### The volume per atom and density of crystals of space group Pnma

Here are the volume per atom and density I calculated for 19 crystals of space group Pnma, using PET-MAD-S 1.6 as implemented in UPET. The mean atomic mass follows from the formula of each crystal and is not one of the calculated results.

```
crystal  mean atomic mass (u)  volume per atom (Å³)  density (g/cm³)
CaTiO3                     27                 11.13              4.1
NaNbO3                     33                 11.70              4.7
VS                         42                 13.66              5.0
MnP                        43                 11.12              6.4
Ni2Si                      48                 10.60              7.6
GeAs2S4                    50                 24.02              3.5
CuAsS                      57                 19.35              4.9
ZrVP                       58                 15.35              6.2
TiNiGe                     60                 13.76              7.2
Nb2C                       66                 14.12              7.8
ZrRuP                      74                 15.31              8.1
PbF2                       82                 16.09              8.4
Pd3P                       88                 14.63              9.9
Sc2Pt                      95                 20.22              7.8
TlPbCl3                   104                 29.79              5.8
HfPdSi                    104                 16.02             10.8
TlAgSe                    130                 25.02              8.7
ZrPb                      149                 24.62             10.1
AuSn                      158                 22.26             11.8
```

The volume per atom and the mean atomic mass broadly go together here, so that a larger volume per atom usually comes with a higher mean atomic mass. GeAs2S4 and Pd3P go against the trend. With a volume per atom of 24.02 Å³, GeAs2S4 lies above Pd3P at 14.63 Å³, while its mean atomic mass is lower, at 50 u against 88 u. Averaged over the 3 crystals that contain lead, the volume per atom is 23.50 Å³, compared with 16.14 Å³ for the rest. The largest volume per atom belongs to TlPbCl3 and the smallest volume per atom belongs to Ni2Si, with values of 29.79 Å³ and 10.60 Å³.